## Crystals of space group Pmm2: band gaps

For 8 crystals of space group Pmm2 I have computed the band gaps with HSE06, using the unnamed plane-wave code. The results are collected in the table below. Before these calculations, I relaxed the structures with a different method, PBE. Unlike the other columns, the mean atomic mass requires no calculation of the kind described here, since it is fixed by the formula. Calculations of this kind do not show whether all of these crystals can be made, and some of them exist only on paper.

```
crystal     mean atomic mass (u)  band gap (eV)
TaWCN                      97.70           0.00
Sr2ZrTiO6                  41.03           4.05
Zn2CdHgSe4                 94.96           1.21
Ba2ZrTiO6                  50.97           3.86
ZnCdTeSe                   96.09           1.38
HfSi3O8                    32.56           5.23
Zr11VO24                   39.96           3.03
Ba2VGaO6                   49.13           2.28
```

The largest band gap in the table belongs to HfSi3O8 and the smallest to TaWCN. Looking down the table, I see that the crystals with a larger band gap mostly show a lower mean atomic mass. A counterexample: Sr2ZrTiO6 (band gap 4.05 eV, mean atomic mass 41.03 u) and Zr11VO24 (band gap 3.03 eV, mean atomic mass 39.96 u). The band gap of Sr2ZrTiO6 is larger, yet its mean atomic mass is higher. The mean band gap is 3.69 eV for the 5 crystals that contain oxygen and 0.86 eV for all the others.